For 9 crystals that contain sodium I calculated the band gaps with PW91, using VASP 6.6.1. The results are in the table. The structures were relaxed beforehand with PBE, not with the method used here. Unlike the other columns, the mean atomic mass follows directly from the formula.

| crystal | structure | band gap (eV) | mean atomic mass (u) |
|---|---|---|---|
| NaBiTe2 | P3m1 | 1.0 | 121.8 |
| Na2Nb2Te3O3 | R3m | 0.0 | 66.3 |
| NaCa2Ta3O10 | P4/mmm | 2.2 | 50.4 |
| Cs2NaMoF6 | Fm-3m | 1.9 | 49.9 |
| Na2Nb2S3O3 | R3 | 1.1 | 37.6 |
| NaGeN | P6_3mc | 1.5 | 36.5 |
| NaCa2Nb3O10 | P4/mmm | 1.6 | 33.9 |
| Na3NbO8 | I-42m | 2.8 | 24.2 |
| Na3HF2 | C2/m | 4.2 | 18.0 |

- The band gap ranges from 0.0 eV for Na2Nb2Te3O3 to 4.2 eV for Na3HF2.
- As a rule in this table, a larger band gap goes together with a lower mean atomic mass.
- NaCa2Ta3O10 and NaGeN go against this. NaCa2Ta3O10 has the larger band gap of the two, 2.2 eV compared with 1.5 eV, but its mean atomic mass, 50.4 u, is higher than the 36.5 u of NaGeN.